# Table of surface energy, net spin moment per atom and density of states near the Fermi level for films with (100) faces

The table below lists the surface energy, net spin moment per atom and density of states near the Fermi level of 15 films with (100) faces, all calculated with PBEsol in GPAW.

```
crystal         crystal structure   film  surface energy (J/m²)  net moment per atom (μB)  DOS within 0.2 eV of the Fermi level (states/eV per atom)
SrMnCuAs2(100)              I-4m2  8.1 Å                   1.03                       0.8                                                      0.341
LaFeGe3(100)                 I4mm  8.6 Å                   1.27                       0.2                                                      0.688
LiFeAs(100)                P4/nmm  3.7 Å                   1.28                       0.7                                                      0.551
CaCoNiP2(100)               I-4m2  5.7 Å                   1.45                       0.0                                                      0.716
Mn2As(100)                 P4/nmm  5.3 Å                   1.72                       1.9                                                      0.926
MnCoAs(100)                P4/nmm  3.6 Å                   1.78                       1.4                                                      1.152
LaMnRuSi2(100)              I-4m2  4.1 Å                   1.97                       0.7                                                      0.914
TiAu2(100)                 I4/mmm  5.1 Å                   2.00                       0.2                                                      0.953
FeNi3(100)                   Pmmn  4.0 Å                   2.34                       1.2                                                      1.258
FeCo2WP2(100)              Pmn2_1  3.6 Å                   2.51                       0.4                                                      1.010
Fe3Ni2Pt(100)                Cmmm  3.6 Å                   2.58                       1.8                                                      0.941
FeNi4(100)                   C2/m  7.1 Å                   2.73                       1.1                                                      1.391
Co2PtIr(100)                I-4m2  7.3 Å                   2.78                       1.0                                                      1.574
Co2Ru(100)                   C2/m  9.0 Å                   3.03                       0.9                                                      1.281
NbCrC(100)                 P4/nmm  6.2 Å                   3.51                       0.1                                                      0.698
```

Of all the crystals here, SrMnCuAs2(100) has the lowest density of states near the Fermi level, 0.341 states/eV per atom, and Co2PtIr(100) the highest, 1.574 states/eV per atom. On the whole, density of states near the Fermi level goes up with surface energy: where the surface energy is higher, the density of states near the Fermi level tends to be higher too.

NbCrC(100) and MnCoAs(100) go against this. NbCrC(100) has the higher surface energy of the two (3.51 J/m² against 1.78 J/m²), yet its density of states near the Fermi level is lower: 0.698 states/eV per atom against 1.152 states/eV per atom. Averaged over the 4 crystals that contain arsenic, the density of states near the Fermi level is 0.743 states/eV per atom. For the rest it is 1.039 states/eV per atom.